Here are 9 crystals of three elements with their phonon-limited electron mobility at 300 K, formation energy and effective electron mass. None of these numbers were measured. They come from PBEsol calculations run in Quantum ESPRESSO. Mobilities combine HSE06 bands (VASP) with GGA electron–phonon couplings (Quantum ESPRESSO).

```
crystal,structure,electron mobility at 300 K (cm²/(V s)),formation energy (eV/atom),electron mass (mₑ)
ZrPtGe,half-Heusler,65,-1.0339,1.114
HfPtGe,half-Heusler,67,-1.0023,0.987
Ca3SbN,Pm-3m,189,-1.1902,0.138
MgZnO2,P-4m2,191,-2.0621,0.261
Sc2InN3,P-3m1,194,-1.3282,0.515
MgZn2O3,I-4m2,211,-1.8634,0.223
MgZnO2,P-6m2,218,-2.0712,0.242
Mg3ZnO4,Pm-3m,301,-2.4356,0.276
SnSiO4,Cmmm,311,-2.1465,0.273
```

In most cases, the crystal with the higher phonon-limited electron mobility at 300 K has the lower formation energy. Not every crystal fits. HfPtGe has a higher phonon-limited electron mobility at 300 K than ZrPtGe, 67 cm²/(V s) against 65 cm²/(V s). Yet its formation energy is higher, -1.0023 eV/atom against -1.0339 eV/atom.